**Calculated lattice parameter c, density of states near the Fermi level and volume per atom for crystals of space group P6/mmm that contain boron**

For 7 crystals of space group P6/mmm that contain boron, the lattice parameter c, density of states near the Fermi level and volume per atom were calculated with rSCAN. The calculations were done in VASP. The table shows the results.

```
crystal   c (Å)  DOS within 0.2 eV of the Fermi level (states/eV per atom)  volume per atom (Å³)
YB2      3.8568                                                      0.284                12.071
ZrB2     3.5436                                                      0.100                10.241
NbB2     3.3212                                                      0.328                 9.204
TaB2     3.3190                                                      0.319                 9.127
TiB2     3.2240                                                      0.126                 8.500
AlB2     3.2473                                                      0.117                 8.374
VB2      3.0226                                                      0.384                 7.763
```

The table spans values of the lattice parameter c from 3.0226 Å to 3.8568 Å. The top value is found for YB2. The bottom value is found for VB2. Most crystals with a larger lattice parameter c also show a larger volume per atom. This does not have to hold for every pair. The trend does not hold for AlB2 and TiB2. AlB2 has a lattice parameter c of 3.2473 Å, while TiB2 has 3.2240 Å. However, AlB2 has a volume per atom of 8.374 Å³, which is smaller than the 8.500 Å³ of TiB2. In the series VB2 3.0226 Å, NbB2 3.3212 Å, TaB2 3.3190 Å, one element is replaced by the next one down its group. The lattice parameter c rises at some steps and falls at others.